### Table of volume per atom, density and formation energy for crystals of space group R32

For this table I ran UPET with PET-MAD-S 1.6 on 13 crystals of space group R32 and took their volume per atom, density and formation energy from the output. Unlike the other columns, the mean atomic mass needs no calculation. The formula determines it.

```
crystal   mean atomic mass (u)  volume per atom (Å³)  density (g/cm³)  formation energy (eV/atom)
Au5Sn                   183.93                18.619            16.40                       0.005
Hf3W3Sb2                166.31                18.550            14.89                      −0.020
Zr3W3Sb2                133.59                18.907            11.73                      −0.034
Lu2Mg                   124.75                26.518             7.81                       0.035
W3P2N                   104.58                13.026            13.33                      −0.114
Ru11Mo                  100.64                13.688            12.21                      −0.016
Zr3Te2S                  93.49                22.230             6.98                      −1.234
Mo3AsP2                  70.79                15.011             7.83                      −0.545
Mg5Au                    53.08                20.294             4.34                      −0.190
Li5Bi                    40.61                19.596             3.44                      −0.329
Ca2Si3B                  29.20                18.303             2.65                      −0.344
Li5Sb                    26.08                18.244             2.37                      −0.373
Li5As                    18.27                16.471             1.84                      −0.340
```

There is no pattern I can make out linking volume per atom to mean atomic mass for these crystals.